# Summary of change in volume per atom and distance to the site's neighbours for point defects in crystals that contain germanium

This memo covers 12 point defects in crystals that contain germanium. Their change in volume per atom and distance to the site's neighbours were calculated with UPET 0.3.1 using PET-MAD-S 1.6, and the results are tabulated below.

| crystal | crystal structure | defect | change in volume (%) | mean distance to neighbours (Å) |
|---|---|---|---|---|
| WGe | P2_13 | 25% P | −2.6 | 2.82 |
| SiGe3 | R3m | Sb-doped, cell of 64 atoms | 0.9 | 2.62 |
| Ti4Si7Ge | C2 | 14.3% Ga | 2.4 | 2.71 |
| NaAlGe | P4/nmm | Cu-doped, cell of 24 atoms | 0.0 | 2.41 |
| Si5Ge3 | R3m | 20% As | 3.7 | 2.48 |
| Si5Ge2Sn5 | Pmm2 | As-doped, cell of 24 atoms | 0.9 | 2.60 |
| Pt8Si5Ge3 | Cm | 6.67% As | 0.5 | 2.69 |
| Si4GeC3 | Amm2 | Ga-doped, cell of 32 atoms | 1.0 | 2.14 |
| Si2Ge3Sn | P3m1 | 5.56% B | −1.6 | 2.17 |
| Si5Ge | C2/m | Sn-doped, cell of 24 atoms | 2.1 | 2.53 |
| Ge | P6_3/mmc | 3.12% P | −0.2 | 2.45 |
| Si3Ge3SnC | Pmm2 | P-doped, cell of 32 atoms | 3.4 | 2.39 |

In this table there is no clear relationship between distance to the site's neighbours and change in volume per atom. Although the distance to the site's neighbours of Cu-doped NaAlGe (2.41 Å) is close to that of P-doped Si3Ge3SnC (2.39 Å), their changes in volume per atom differ markedly: 0.0 % against 3.4 %. Of the crystals listed, Si5Ge3 with 20% As has the largest change in volume per atom (3.7 %) and WGe with 25% P the smallest (−2.6 %).